**Table of mean nearest-neighbour distance, work function and maximum atomic spin moment for films with (100) faces that contain oxygen**

The table lists 9 films with (100) faces that contain oxygen together with their mean nearest-neighbour distance, work function and maximum atomic spin moment. All values were calculated with PBEsol in the unnamed code.

```
crystal,crystal structure,film,mean nearest-neighbour distance (Å),work function (eV),max. spin moment of an atom (μB)
Sr2FeCuSO3(100),P4/nmm,5.8 Å,2.12,3.321,3.4
Ba2CoAg2Se2O2(100),I4/mmm,8.1 Å,2.35,3.737,2.1
Sr2Fe2Se2OF2(100),I4/mmm,6.0 Å,2.28,3.811,3.1
Mg4NiO5(100),C2/m,17.1 Å,2.03,4.164,1.5
HfVO4(100),P2_1,9.6 Å,1.93,5.038,1.0
TiVO4(100),P-42_1m,6.8 Å,1.82,5.359,1.1
Ti2Nb2SO7(100),–,"13 Å, S at the surface",1.97,5.423,0.1
Mg9Zn4Cu2O15(100),–,"13 Å, Cu at the surface",2.02,5.771,0.4
V5S2O8(100),–,"11 Å, S at the surface",1.90,5.803,1.0
```

Look at the column for the maximum atomic spin moment. Its largest entry, 3.4 μB, is that of Sr2FeCuSO3(100). Its smallest entry, 0.1 μB, is that of Ti2Nb2SO7(100). A tendency appears when we sort by the work function. As the work function becomes larger, the maximum atomic spin moment mostly becomes smaller. An exception to the trend: V5S2O8(100) has a larger work function than Ti2Nb2SO7(100) (5.803 eV against 5.423 eV), but a larger maximum atomic spin moment (1.0 μB against 0.1 μB).